### Band gap and volume per atom computed for crystals that contain magnesium

This table contains calculated values of the band gap and volume per atom for 8 crystals that contain magnesium. The calculations were made with PBE in GPAW 26.7.0.

| crystal | band gap (eV) | volume per atom (Å³) |
|---|---|---|
| MgTa11Si8 (P4/m) | 0.000 | 15.9 |
| MgCdS2 (P4/mmm) | 0.213 | 19.4 |
| Ca2MgZn3O6 (R3) | 1.731 | 13.9 |
| MgCd3O4 (Pm-3m) | 0.000 | 12.8 |
| Li2MgSn (P6_3/mmc) | 0.000 | 21.9 |
| MgPtO2 (R-3m) | 0.000 | 11.7 |
| Li2MgSb (P6_3/mmc) | 0.000 | 22.3 |
| MgZn3S4 (P-43m) | 2.265 | 20.9 |

The volume per atom ranges from 11.7 Å³ for MgPtO2 to 22.3 Å³ for Li2MgSb. The band gap and the volume per atom do not appear to be related in any clear way here. A mean volume per atom of 12.8 Å³ is found for the 3 crystals that contain oxygen, compared with 20.1 Å³ for the rest.

Slightly too low densities are to be expected with PBE, since it usually gives volumes slightly larger than measured.